Here are the surface energy and mean nearest-neighbour distance of 14 films that contain arsenic. None of these values is taken from experiment: each comes from my own PET-MAD-S 1.6 calculation in UPET 0.3.1.

| crystal | crystal structure | film | surface energy (J/m²) | mean nearest-neighbour distance (Å) |
|---|---|---|---|---|
| BaPdAs(11-20) | P-6m2 | 4.3 Å | 0.80 | 2.6668 |
| AlIn4Sb3As2(010) | Cm | 6.7 Å | 0.56 | 2.6227 |
| SrPd2As2(100) | I4/mmm | 8.9 Å | 0.83 | 2.6197 |
| AlIn2As3(100) | I-4m2 | 6.4 Å | 0.71 | 2.5448 |
| Al2In3As5(11-20) | R3m | 8.4 Å | 0.62 | 2.5243 |
| Ga2InAs3(100) | Imm2 | 6.1 Å | 0.67 | 2.4731 |
| AlAs(110) | zinc blende | 16.2 Å | 0.84 | 2.4431 |
| RuAs2(100) | Pnnm | 13.6 Å | 2.10 | 2.4246 |
| Ga2AsP(11-20) | R3m | 6.0 Å | 0.80 | 2.3640 |
| Al5As3P2(100) | I-4m2 | 4.0 Å | 0.72 | 2.3369 |
| BeGeAs2(11-20) | P3m1 | 5.7 Å | 0.78 | 2.2648 |
| AlBSbAs(11-20) | P3m1 | 5.6 Å | 0.12 | 2.1712 |
| GaInAsN(11-20) | R3m | 7.1 Å | -0.06 | 2.1455 |
| CdAs2O6(11-20) | P-31m | 4.9 Å | 0.87 | 1.7772 |

The mean nearest-neighbour distance ranges from 1.7772 Å for CdAs2O6(11-20) up to 2.6668 Å for BaPdAs(11-20). Knowing the surface energy of a crystal in this table tells me little about its mean nearest-neighbour distance.